Ionisation energy, electron affinity and band gap across films that contain gallium

This table covers 14 films that contain gallium and gives ionisation energy, electron affinity and band gap for each. The values come from PBE+D4 calculations run in CP2K 2026.2. All crystal structures had been relaxed with PBEsol before these calculations.

```
crystal	crystal structure	film	ionisation energy (eV)	electron affinity (eV)	band gap (eV)
BaGa2As2(010)	P2_1/c	19.7 Å	3.5	2.66	0.9
Ga2InSb2As(11-20)	P3m1	4.3 Å	4.8	3.65	1.2
GaIn2As2N(100)	Imm2	5.8 Å	4.9	4.18	0.7
AlGa3Sb4(010)	Cm	4.3 Å	4.9	3.81	1.1
Ga3In3As5N(100)	–	12 Å, N at the surface	4.9	4.27	0.6
GaB2As3(110)	Cmc2_1	5.4 Å	5.1	4.35	0.7
Ga3In3As5P(100)	–	12 Å, P at the surface	5.1	4.17	1.0
GaAs(11-20)	wurtzite	6.0 Å	5.2	4.29	0.9
GaBP2(11-20)	P3m1	7.0 Å	5.2	4.25	1.0
GaP(110)	zinc blende	15.4 Å	5.3	4.18	1.1
GaAlN2(11-20)	R3m	7.8 Å	5.6	3.65	1.9
GaN(10-10)	wurtzite	8.3 Å	5.6	3.98	1.7
GaAl3N4(11-20)	P3m1	6.3 Å	5.9	3.30	2.6
Ga2O3(100)	C2/m	17.9 Å	7.0	4.77	2.2
```

Crystals with a higher ionisation energy tend to have a larger band gap. GaAs(11-20) and Ga2InSb2As(11-20) go against this. GaAs(11-20) has the higher ionisation energy (5.2 eV against 4.8 eV) but the smaller band gap (0.9 eV against 1.2 eV). The mean ionisation energy is 4.8 eV for the 7 crystals that contain arsenic, and 5.6 eV for the rest. Ga2O3(100) has the highest ionisation energy in the table, 7.0 eV. BaGa2As2(010) has the lowest ionisation energy, 3.5 eV.